The table below lists the Poisson's ratio, minimum direct gap and elastic constant C11 of 16 crystals of space group Fm-3m, all of which I calculated with r2SCAN in the unnamed plane-wave code.

```
crystal     Poisson's ratio  minimum direct gap (eV)  C11 (GPa)
Cs2InSbBr6             0.30                    0.260      41.58
Cs2InBiBr6             0.31                    0.822      40.10
K2InAgCl6              0.35                    1.548      53.93
Zn6SnO8                0.32                    1.736     214.59
LiRePb2O6              0.33                    1.837     144.01
BaCaTi2O6              0.24                    2.242     339.30
Rb2SeBr6               0.27                    2.288      21.07
Ba2LiReO6              0.28                    2.353     132.96
Cs2SeBr6               0.26                    2.364      18.32
K2AlAgCl6              0.34                    2.878      56.19
Ba2MgTeO6              0.24                    2.906     199.86
Cs2SnCl6               0.27                    3.192      18.21
Sr2HfPbO6              0.28                    3.254     293.35
K2TaSbO6               0.22                    3.397     419.57
Ca2MgTeO6              0.23                    3.824     274.59
Sr2HfGeO6              0.25                    5.376     341.28
```

Where one crystal has a higher Poisson's ratio than another, its minimum direct gap is usually smaller. Sr2HfPbO6 has a higher Poisson's ratio than BaCaTi2O6 (0.28 against 0.24), yet its minimum direct gap is larger: 3.254 eV against 2.242 eV. I find the highest Poisson's ratio for K2InAgCl6 and the lowest for K2TaSbO6, at 0.35 and 0.22 respectively. The 3 crystals that contain indium have a mean Poisson's ratio of 0.32. The others average 0.27.